### Table of density, transverse speed of sound and volume per atom for crystals that contain aluminium

For 12 crystals that contain aluminium, the table gives the density, transverse speed of sound and volume per atom as calculated with PET-OMat-S in UPET. Unlike the other columns, the mean atomic mass is not a calculated result but follows from the formula.

```
crystal              mean atomic mass (u)  density (g/cm³)  transverse speed of sound (km/s)  volume per atom (Å³)
Sc4AlGaN6 (Cmmm)                    30.05            4.589                              5.53                  10.9
Al3Co8Si5 (P1)                      43.30            6.391                              4.10                  11.3
Al3Fe4 (I4/mmm)                     43.48            5.765                              3.32                  12.5
Al2Cu5Rh (R-3m)                     59.33            7.747                              2.03                  12.7
Al3PN2 (Cmc2_1)                     23.32            2.927                              5.62                  13.2
Al2GaIn3N6 (P3m1)                   46.02            5.673                              3.56                  13.5
AlCo4Si3Ge4 (I-42m)                 53.12            6.195                              2.75                  14.2
Al3Mo3SiGe2 (C2)                    60.24            6.696                              3.83                  14.9
Ti2TaAl2W3 (C2)                    110.27           11.312                              2.52                  16.2
NbAl (Cmmm)                         59.94            5.870                              3.43                  17.0
AlGa2In2P5 (R3m)                    55.09            3.971                              3.12                  23.0
AlIn5Sb6 (Cm)                      110.97            5.200                              1.85                  35.4
```

The transverse speed of sound and the mean atomic mass mostly move in opposite directions in this table. Compare Al3Mo3SiGe2 and AlCo4Si3Ge4. The transverse speed of sound of Al3Mo3SiGe2 is higher, 3.83 km/s against 2.75 km/s, but its mean atomic mass is higher: 60.24 u against 53.12 u. Of all entries, Al3PN2 shows the highest transverse speed of sound (5.62 km/s), while AlIn5Sb6 shows the lowest transverse speed of sound (1.85 km/s). The mean transverse speed of sound comes to 4.90 km/s for the 3 crystals that contain nitrogen, against 2.99 km/s for the rest.